This table holds calculated densities of states near the Fermi level for 9 crystals that contain lead. The method is PBEsol, and the program is FLEUR MaX-R8.1. Structure relaxation was done separately, with r2SCAN. The mean atomic mass is not a calculated result. It follows from the formula.

```
crystal    structure  mean atomic mass (u)  DOS within 0.2 eV of the Fermi level (states/eV per atom)
V3Pb           Pm-3n                 90.01                                                       1.53
AgSn2Pb2        Ccc2                151.94                                                       0.53
CuSn2Pb2        Ccc2                143.07                                                       0.53
AuSn2Pb2        Ccc2                169.76                                                       0.52
Ti4AlPbC2      P-6m2                 56.21                                                       0.36
GeSnPb4         P3m1                170.02                                                       0.23
NaLaPb2O6     P4/mmm                 67.23                                                       0.21
NaPbSb        P4/nmm                117.32                                                       0.19
Ge5Pb          I-4m2                 95.06                                                       0.10
```

Between the mean atomic mass and the density of states near the Fermi level there is no clear pattern here. The density of states near the Fermi level ranges from 0.10 states/eV per atom for Ge5Pb up to 1.53 states/eV per atom for V3Pb.